# Results for crystals of space group Cm: volume per atom and Debye temperature

The table lists the calculated volume per atom and Debye temperature of 12 crystals of space group Cm. All values were obtained with PET-MAD-S 1.6 in UPET.

| crystal | volume per atom (Å³) | elastic Debye temperature (K) |
|---|---|---|
| Al5In2Sb6As | 29.87 | 253.24 |
| Zr5HfC3N3 | 12.47 | 597.12 |
| ScAl4GaN6 | 11.19 | 761.41 |
| HfTaW2N4 | 10.64 | 527.83 |
| Ti2RuWO8 | 12.13 | 484.06 |
| ZrHf3Si4C8 | 12.70 | 421.16 |
| ZnCd2HgSe4 | 27.43 | 185.72 |
| ZrWN | 13.73 | 423.48 |
| GaIn2Sb2As | 30.59 | 226.84 |
| Ta5NbC3 | 13.87 | 393.55 |
| Si3PbC4 | 12.21 | 668.32 |
| ZrHf5C5N | 12.46 | 539.70 |

Where the Debye temperature is higher, the volume per atom is mostly smaller. One deviation from the trend is found when Zr5HfC3N3 is compared with Ti2RuWO8: with a higher Debye temperature (597.12 K against 484.06 K), Zr5HfC3N3 nevertheless has a volume per atom that is larger (12.47 Å³ against 12.13 Å³). When the crystals are divided according to whether they contain nitrogen, the mean Debye temperature is 569.91 K for the 5 that do and 376.13 K for those that do not.